## Band gap and formation energy for a set of crystals that contain chlorine

Calculations with PBE+D3(BJ) in GPAW 26.7.0 were carried out for 6 crystals that contain chlorine, and the resulting band gap and formation energy are collected in the table. The mean atomic mass in the table is not a result of the calculations but follows directly from the formula.

| crystal | structure | mean atomic mass (u) | band gap (eV) | formation energy (eV/atom) |
|---|---|---|---|---|
| KNbCl6 | P2_1 | 43.1 | 2.172 | −1.5981 |
| VSbCl8 | Cmmm | 45.6 | 0.000 | −0.8779 |
| Mg2ZnCl6 | C2/m | 36.3 | 4.590 | −1.7463 |
| TaSbCl | P3m1 | 112.7 | 0.000 | −0.4273 |
| LuVAs2Cl2 | Pm | 74.4 | 0.559 | −0.8613 |
| Li2PH2Cl | Pm | 13.7 | 0.000 | −0.6764 |

A higher formation energy mostly goes together with a smaller band gap in this table. Exceptions exist, such as LuVAs2Cl2 compared with VSbCl8. The formation energy of LuVAs2Cl2 (−0.8613 eV/atom) is higher than that of VSbCl8 (−0.8779 eV/atom), but its band gap (0.559 eV) is larger than 0.000 eV.